### Calculated minimum direct gaps of crystals of space group Cmce

For 6 crystals of space group Cmce, we calculated minimum direct gaps with PBE in CP2K. The results are in the table. All crystal structures had been relaxed with PBEsol before these calculations. The column with mean atomic mass needs no calculation. The formula fixes it.

```
crystal	minimum direct gap (eV)	mean atomic mass (u)
SiO2	5.4	20.03
Ba3AlAs3	0.6	94.82
Ba4Ti2PtO10	2.0	58.83
MoBi2O6	0.4	67.77
LaSO	2.0	62.32
WBi2O6	0.9	77.53
```

Where the minimum direct gap is larger, the mean atomic mass is usually lower. Ba3AlAs3 and MoBi2O6 break the trend. With 0.6 eV, the minimum direct gap of Ba3AlAs3 is larger than the 0.4 eV of MoBi2O6. The mean atomic mass of Ba3AlAs3 is higher, though: 94.82 u against 67.77 u.